### Films with (001) faces: surface energy and mean nearest-neighbour distance

The table lists surface energy and mean nearest-neighbour distance for 9 films with (001) faces, calculated with MACE-MPA-0 in MACE.

```
crystal       crystal structure    film  surface energy (J/m²)  mean nearest-neighbour distance (Å)
InP(001)              rock salt   5.5 Å                    0.2                                 2.70
CaBi2(001)                 Cmcm  11.3 Å                    0.5                                 3.23
GaAu(001)                  Pnma  16.1 Å                    0.6                                 2.65
Al2Ga(001)                 C2/c  11.5 Å                    0.6                                 2.85
PdPtSi2(001)             P2_1/m   6.1 Å                    1.3                                 2.43
ZrN(001)              rock salt   6.9 Å                    1.4                                 2.26
NiSi(001)                  Pnma  14.0 Å                    1.9                                 2.29
FeCoNi(001)                P2/m   6.1 Å                    2.2                                 2.47
Ta2VC3(001)                Immm  14.0 Å                    2.7                                 2.14
```

Crystals with a larger mean nearest-neighbour distance mostly have a lower surface energy. Compare FeCoNi(001) with ZrN(001): mean nearest-neighbour distance 2.47 Å and 2.26 Å, surface energy 2.2 J/m² and 1.4 J/m². Here the larger mean nearest-neighbour distance comes with the higher surface energy. The surface energy ranges from 0.2 J/m² for InP(001) to 2.7 J/m² for Ta2VC3(001).